### Computed Fermi velocity, basal-plane product of resistivity and mean free path and basal-plane Drude plasma energy for crystals that contain antimony

This table covers 13 crystals that contain antimony. Its columns give the Fermi velocity, basal-plane product of resistivity and mean free path and basal-plane Drude plasma energy, computed with PBE using VASP. One column is different. The mean atomic mass comes from the formula, not from the calculations.

```
crystal	structure	mean Fermi velocity (×10⁵ m/s)	basal-plane product of resistivity and mean free path (×10⁻¹⁶ Ω m²)	basal-plane Drude plasma energy (eV)	mean atomic mass (u)
TiAlSb2	P-4m2	1.6	32.34	1.801	80
InCo2Sb	P-6m2	4.1	8.45	5.970	89
MoSb	WC type	5.0	15.47	4.088	109
InNi2Sb	P-6m2	6.0	7.42	6.937	88
NiAuSnSb	P3m1	7.1	9.95	6.377	124
PtSb	NiAs type	7.5	10.16	6.521	158
PdSb	NiAs type	7.6	10.06	6.750	114
CuAuSnSb	P3m1	7.7	9.95	7.153	125
Al2SbP	R-3m	8.6	10.05	6.830	52
InAu2Sb	P-6m2	9.4	11.85	6.579	158
InCu2Sb	P-6m2	9.7	9.89	7.328	91
AlSb	I4_1/amd	10.3	7.40	9.034	74
SnSb	I4mm	11.8	9.80	8.084	120
```

The basal-plane Drude plasma energy and the basal-plane product of resistivity and mean free path tend to go opposite ways. A higher basal-plane Drude plasma energy usually comes with a smaller basal-plane product of resistivity and mean free path. There can be exceptions. Compare Al2SbP with InCo2Sb. The basal-plane Drude plasma energy is 6.830 eV for Al2SbP and 5.970 eV for InCo2Sb. The basal-plane product of resistivity and mean free path is 10.05 ×10⁻¹⁶ Ω m² for Al2SbP and 8.45 ×10⁻¹⁶ Ω m² for InCo2Sb. So here the trend breaks, since the basal-plane product of resistivity and mean free path of Al2SbP is larger. One more exception involves PdSb and NiAuSnSb. On basal-plane Drude plasma energy, PdSb is ahead with the higher value: 6.750 eV against 6.377 eV. On basal-plane product of resistivity and mean free path, though, PdSb comes out larger: 10.06 ×10⁻¹⁶ Ω m² against 9.95 ×10⁻¹⁶ Ω m². In the table, TiAlSb2 has the largest basal-plane product of resistivity and mean free path. That value is 32.34 ×10⁻¹⁶ Ω m². At the other end sits AlSb, with 7.40 ×10⁻¹⁶ Ω m².